**Substitution energy and density of states near the Fermi level of point defects in crystals that contain indium**

The substitution energy and density of states near the Fermi level of 11 point defects in crystals that contain indium are given in the table. All of them were obtained from calculations with r2SCAN in the unnamed code.

| crystal | crystal structure | defect | substitution energy (eV) | DOS within 0.4 eV of the Fermi level (states/eV per atom) |
|---|---|---|---|---|
| AlGaInBSb4 | Cm | Pb-doped, cell of 32 atoms | 1.01 | 0.11 |
| In3Sb2P | P3m1 | Sn-doped, cell of 24 atoms | 0.88 | 0.12 |
| In8As5N3 | I-4m2 | Sb-doped, cell of 32 atoms | 1.00 | 0.20 |
| RbIn2Au4 | I4/mcm | Sr-doped, cell of 28 atoms | -1.19 | 0.33 |
| LuInAu2 | Heusler | Pd-doped, cell of 32 atoms | -0.35 | 0.36 |
| InNi3Sn2 | P6/mmm | Pb-doped, cell of 36 atoms | 0.79 | 0.43 |
| Sc3InN | Pm-3m | Zn-doped, cell of 35 atoms | 0.68 | 0.43 |
| InPd3 | I4/mmm | Mg-doped, cell of 32 atoms | 0.15 | 0.52 |
| Ti6AlInC2 | P4/mmm | Si-doped, cell of 40 atoms | -0.11 | 0.65 |
| Sc6In2O | Fm-3m | Si-doped, cell of 36 atoms | 0.07 | 1.01 |
| Ac3In | P6_3/mmc | Hf-doped, cell of 24 atoms | 1.49 | 1.09 |

The density of states near the Fermi level ranges from 0.11 states/eV per atom for Pb-doped AlGaInBSb4 up to 1.09 states/eV per atom for Hf-doped Ac3In. I could not find any clear connection between the density of states near the Fermi level and the substitution energy in these crystals. These are neutral defects, with energies given for exchange of atoms with the pure elements.